# Crystals of space group Pmn2_1 that contain tellurium and their band gap and lattice parameter a

We used VASP 6.6.1 with rev-vdW-DF2 to calculate the band gap and lattice parameter a of 11 crystals of space group Pmn2_1 that contain tellurium. The table shows the values.

| crystal | band gap (eV) | a (Å) |
|---|---|---|
| MgSnTeS | 0.7 | 4.2311 |
| ZnPbTe2 | 0.6 | 4.3731 |
| Pb2TeSe | 0.5 | 4.4889 |
| ZnSnTe2 | 0.3 | 4.3408 |
| Sn2TeSe | 0.3 | 4.3330 |
| Ge2TeSe | 0.2 | 4.0696 |
| ReMoTe2S2 | 0.0 | 3.2607 |
| TiMoTe4 | 0.0 | 3.4606 |
| TaCrTe4 | 0.0 | 3.7068 |
| NbReTe2S2 | 0.0 | 3.3590 |
| WSnTe4 | 0.0 | 3.6915 |

The band gap and the lattice parameter a tend to rise together. Compare MgSnTeS and Pb2TeSe. The band gap is 0.7 eV for MgSnTeS and 0.5 eV for Pb2TeSe. The lattice parameter a of MgSnTeS, 4.2311 Å, is nevertheless smaller than that of Pb2TeSe, 4.4889 Å. For the 3 crystals that contain selenium, the mean lattice parameter a is 4.2972 Å, against 3.8030 Å for the rest.